Project table of crystals of space group Fmm2 that contain sulfur with band gaps

For this entry we calculated the band gaps of 8 crystals of space group Fmm2 that contain sulfur, using PBEsol as implemented in FLEUR MaX-R8.1. We did not relax the structures again here. They come from an earlier relaxation with r2SCAN. The mean atomic mass column is taken from the formula, not from any of the runs.

```
crystal       mean atomic mass (u)  band gap (eV)
Rb2Pt3Se2S2                  108.7           1.13
Ag2HgSnSe2S2                  94.6           0.00
Ag3SBr                        87.1           0.36
Cu2HgSnSe2S2                  83.6           0.00
ZnCu2PbSe2S2                  77.7           0.00
Cu2HgSiSe2S2                  72.2           0.29
ZnCu2SnSe2S2                  66.7           0.00
MgCu2SiSe2S2                  50.2           1.16
```

If we take only the 3 crystals that contain tin, the band gap averages 0.00 eV. Over the remaining crystals it averages 0.59 eV. Knowing the band gap of a crystal here does not tell you much about its mean atomic mass. The band gaps here come from PBEsol, which usually gives values below the measured ones. Calculations of this kind do not tell us whether all of these crystals can be made, and some of them exist only on paper.